## Point defects in crystals that contain fluorine: maximum gap near the Fermi level, maximum atomic spin moment and outward shift of the neighbours

Below are PBEsol results for 9 point defects in crystals that contain fluorine. The calculations were run in GPAW and give the maximum gap near the Fermi level, maximum atomic spin moment and outward shift of the neighbours of each crystal.

\begin{tabular}{lrrrrr}
\hline
crystal & crystal structure & defect & max. gap near the Fermi level (eV) & max. spin moment of an atom (μB) & mean outward shift of neighbours (Å) \\
\hline
MnFe3F8 & Cmmm & Mn-on-Fe antisite (site 1 of 2), cell of 24 atoms & 0.32 & 4.5 & 0.0 \\
NiPtF6 & R-3 & Pt-on-Ni antisite, cell of 32 atoms & 0.67 & 1.6 & 0.1 \\
Cs2PtF6 & Fm-3m & Pt vacancy, cell of 35 atoms & 1.70 & 0.7 & -0.1 \\
K2NiF4 & I4/mmm & Ni vacancy, cell of 27 atoms & 2.45 & 1.2 & 0.3 \\
Sr3CaHF7 & Amm2 & F vacancy (site 2 of 5), cell of 23 atoms & 2.89 & 0.0 & 0.0 \\
K3SiF7 & P4/mbm & F vacancy (3-fold site), cell of 43 atoms & 3.57 & 0.2 & -0.1 \\
NaBF4 & Cmcm & F vacancy (site 1 of 2), cell of 35 atoms & 5.09 & 0.1 & -0.1 \\
NaPF6 & R-3 & P vacancy, cell of 31 atoms & 5.67 & 0.6 & 0.0 \\
BaClF & P4/nmm & Ba vacancy, cell of 23 atoms & 5.85 & 0.1 & 0.2 \\
\hline
\end{tabular}

The maximum gap near the Fermi level of the Ba vacancy in BaClF is the largest in this set, at 5.85 eV. At the other end, the Mn-on-Fe antisite in MnFe3F8 has a maximum gap near the Fermi level of 0.32 eV. The maximum atomic spin moment generally decreases with increasing maximum gap near the Fermi level. This holds for most, though not necessarily all, of the crystals. The P vacancy in NaPF6 and the F vacancy in Sr3CaHF7 run against this trend. The P vacancy in NaPF6 has the larger maximum gap near the Fermi level (5.67 eV against 2.89 eV). Yet its maximum atomic spin moment is larger, at 0.6 μB against 0.0 μB.